The following table contains calculated values: the density, formation energy and Fermi velocity of 12 crystals that contain tungsten, obtained with rSCAN in VASP 6.6.1. The column with the mean atomic mass requires no calculation, since it is determined by the formula alone.

| crystal | structure | density (g/cm³) | mean atomic mass (u) | formation energy (eV/atom) | mean Fermi velocity (×10⁵ m/s) |
|---|---|---|---|---|---|
| AlWN2 | P3m1 | 9.02 | 59.7 | −0.791 | 2.43 |
| NbWCN | P3m1 | 11.68 | 75.7 | −0.444 | 3.90 |
| TiNiRuW | F-43m | 11.65 | 97.9 | −0.084 | 2.27 |
| WSi | WC type | 11.84 | 106.0 | −0.049 | 5.09 |
| W2SiGe | Cmmm | 13.09 | 117.1 | 0.406 | 6.90 |
| NbW | CsCl type | 13.65 | 138.4 | −0.013 | 8.16 |
| TiW2 | I4/mmm | 14.58 | 138.5 | −0.040 | 4.37 |
| NbW2 | I4/mmm | 15.50 | 153.5 | −0.047 | 8.48 |
| W2Mo | I4/mmm | 16.37 | 154.5 | 0.002 | 7.65 |
| AgW3 | R-3m | 17.23 | 164.8 | 0.518 | 5.03 |
| TaW2 | I4/mmm | 18.55 | 182.9 | −0.116 | 8.12 |
| ReW3 | P4/mmm | 19.82 | 184.4 | 0.025 | 5.80 |

On the whole, the crystals with the higher mean atomic mass are also those with the higher density. An exception is TiNiRuW. Its mean atomic mass of 97.9 u exceeds the 75.7 u of NbWCN, but its density, 11.65 g/cm³, is lower than that of NbWCN, 11.68 g/cm³. The density equals the mean atomic mass divided by the volume per atom. With the mass in u and the volume in Å³, multiplying by 1.6605 gives the density in g/cm³. ReW3 shows the highest density in the table (19.82 g/cm³), while the lowest belongs to AlWN2 (9.02 g/cm³).